Using VASP at the PBEsol level, the defect formation energy, maximum shift of a host atom and gap between filled and empty levels were obtained for 10 point defects in crystals that contain sulfur. They are listed below.

| crystal | crystal structure | defect | defect formation energy (eV) | max. shift of a host atom (Å) | gap between filled and empty levels (eV) |
|---|---|---|---|---|---|
| ZnS | R3m | Zn vacancy (site 1 of 5), cell of 29 atoms | 2.44 | 0.090 | 0.00 |
| Zn3HgSeS3 | P3m1 | Se interstitial, cell of 33 atoms | 1.86 | 1.417 | 0.97 |
| Al2CdS4 | spinel | Al vacancy, cell of 27 atoms | 5.49 | 0.801 | 0.00 |
| Al4TeSeS2 | – | S vacancy (site 2 of 2), sheet, cell of 31 atoms | 2.98 | 0.538 | 1.11 |
| Zn3TeSeS | P3m1 | Zn-on-Te antisite, cell of 24 atoms | 3.01 | 0.099 | 0.04 |
| Mg3SeS2 | I-4m2 | O interstitial, cell of 31 atoms | -0.82 | 0.730 | 2.37 |
| MgZn3HgS5 | R3m | S vacancy (next to 3 Hg and 1 Zn), cell of 29 atoms | 0.95 | 0.589 | 1.66 |
| ReTeS | F-43m | Te-on-Re antisite, cell of 24 atoms | 3.79 | 0.434 | 0.00 |
| Li2Sb2Se3S | Cm | N interstitial, cell of 33 atoms | 1.81 | 0.708 | 0.00 |
| SeS | C2 | S-on-Se antisite (site 1 of 2), cell of 24 atoms | 0.08 | 0.079 | 0.99 |

The maximum shift of a host atom and the gap between filled and empty levels appear unrelated for these crystals. At 1.417 Å, the maximum shift of a host atom of the Se interstitial in Zn3HgSeS3 is the largest in the table. That of the S-on-Se antisite in SeS, 0.079 Å, is the smallest. Energies are given for neutral defects, taking the pure elements as the source and sink of atoms.